Crystals that contain magnesium: band gaps

We ran HSE06 calculations in the unnamed plane-wave code on 9 crystals that contain magnesium, and the table shows the resulting band gaps. The mean atomic mass is included for reference and is fixed by the formula, not by any calculation.

| crystal | mean atomic mass (u) | band gap (eV) |
|---|---|---|
| MgO2H2 (P-3m1) | 11.7 | 6.2 |
| MgC2 (rutile) | 16.1 | 3.8 |
| MgO (NiAs type) | 20.2 | 6.2 |
| MgO (P6_3mc) | 20.2 | 5.2 |
| KMgF3 (cubic perovskite) | 24.1 | 9.6 |
| MgS (wurtzite) | 28.2 | 4.5 |
| MgSe (P6_3mc) | 51.6 | 3.6 |
| MgTe (Fm-3m) | 76.0 | 1.1 |
| MgHgSe2 (P-4m2) | 95.7 | 1.5 |

KMgF3 shows the largest band gap in this set, 9.6 eV, and MgTe the smallest, 1.1 eV. The band gap and the mean atomic mass broadly move in opposite directions here, with a larger band gap typically paired with a lower mean atomic mass. One exception to this is KMgF3, which has a larger band gap than MgC2 (9.6 eV against 3.8 eV), yet its mean atomic mass of 24.1 u is higher than the 16.1 u of MgC2.